For this exercise we took 15 sheets that contain sulfur and calculated their mean nearest-neighbour distance and minimum direct gap with PBE+D3(BJ), using GPAW 26.7.0. The results are in the table.

| crystal | form | mean nearest-neighbour distance (Å) | minimum direct gap (eV) |
|---|---|---|---|
| ZrHfSe3S | 2 layers | 2.608 | 0.5 |
| ZrHf3Se3S5 | single layer | 2.577 | 0.7 |
| InSbTe2S | 2 layers | 2.843 | 0.8 |
| Hf2SeS3 | 2 layers | 2.561 | 0.8 |
| GaSbSe2S | turned 180°, Se over Sb | 2.625 | 1.0 |
| ZrHfTiS6 | 2 layers | 2.464 | 1.1 |
| W4TeS7 | 2 layers | 2.434 | 1.1 |
| ZrSn3S8 | 2 layers | 2.567 | 1.2 |
| Zr2HfS6 | single layer | 2.551 | 1.2 |
| Pt2SnSe5S | single layer | 2.501 | 1.3 |
| Bi2Sb2Te2Se3S | single layer | 2.841 | 1.3 |
| ReSeS | 2 layers | 2.414 | 1.3 |
| GeS2 | 3 layers | 2.253 | 1.4 |
| Ga3InSe2S2 | 2 layers | 2.421 | 1.6 |
| Pt2SnS6 | single layer | 2.416 | 2.0 |

As a rule, a larger minimum direct gap went along with a smaller mean nearest-neighbour distance in this table. The rule was a tendency, and it had exceptions. The trend did not hold for every pair. Bi2Sb2Te2Se3S had the larger minimum direct gap (1.3 eV against 0.8 eV), yet its mean nearest-neighbour distance (2.841 Å) was larger than that of Hf2SeS3 (2.561 Å).